Results for films with (100) faces: mean nearest-neighbour distance, surface energy and density of states near the Fermi level

This step of the workflow collects the mean nearest-neighbour distance, surface energy and density of states near the Fermi level of 12 films with (100) faces, each calculated with r2SCAN using the unnamed plane-wave code.

```
crystal,crystal structure,film,mean nearest-neighbour distance (Å),surface energy (J/m²),DOS within 0.2 eV of the Fermi level (states/eV per atom)
Cu2SiTe3(100),Imm2,8.4 Å,2.5158,0.3,0.160
NiSi(100),Pmmn,13.3 Å,2.2999,1.6,0.296
Cu2SnTe3(100),Imm2,6.5 Å,2.5647,0.4,0.378
BaMgAgGe2(100),I-4m2,9.0 Å,2.7630,0.9,0.407
LaGeSn(100),I-4m2,6.5 Å,2.8155,0.8,0.502
Al6CuIrMo(100),I4mm,6.0 Å,2.4915,1.5,0.537
VAl3(100),I4/mmm,9.4 Å,2.6371,2.1,0.557
La2Ni2Sn(100),P4/mbm,11.2 Å,2.6661,1.1,0.604
ThPd2Si2(100),I4/mmm,8.4 Å,2.5467,1.8,0.652
TaMoO4(100),Cmmm,3.5 Å,1.9529,1.2,0.688
Zr2TaGe2(100),P4/mbm,6.9 Å,2.6939,2.5,0.911
TaW(100),Cmmm,11.2 Å,2.7028,3.7,1.019
```

The surface energy mostly follows the density of states near the Fermi level, so that a higher density of states near the Fermi level tends to come with a higher surface energy. This does not hold for LaGeSn(100) and NiSi(100). Although LaGeSn(100) has the higher density of states near the Fermi level of the two (0.502 states/eV per atom against 0.296 states/eV per atom), its surface energy is lower, at 0.8 J/m² against 1.6 J/m². Among the crystals, 3 contain tantalum. Their mean surface energy is 2.5 J/m², compared with 1.2 J/m² for the remaining ones.